Calculations with r2SCAN in GPAW yielded the work function and density of states near the Fermi level of 9 films that contain zinc, which are listed below.

| crystal | crystal structure | film | work function (eV) | DOS within 0.2 eV of the Fermi level (states/eV per atom) |
|---|---|---|---|---|
| Zn2C(001) | P4_2/mnm | 6.6 Å | 5.058 | 0.19 |
| ZnNiS4(010) | P2_1/c | 11.4 Å | 4.917 | 0.43 |
| ZnRu2Ge(110) | P4/mmm | 6.3 Å | 4.699 | 1.14 |
| ZnNi(110) | P4/mmm | 7.5 Å | 4.563 | 0.49 |
| ZnGaAu(10-10) | P-62m | 6.3 Å | 4.456 | 0.39 |
| ZnAl4Ni(100) | I422 | 15.1 Å | 4.353 | 0.34 |
| LiZn3(0001) | P6_3/mmc | 6.4 Å | 4.272 | 0.36 |
| ScZn(110) | CsCl type | 11.7 Å | 3.941 | 0.89 |
| Na6ZnGe2(010) | C2/m | 7.8 Å | 3.082 | 0.34 |

A comparison of the density of states near the Fermi level with the work function reveals no clear trend for the crystals listed.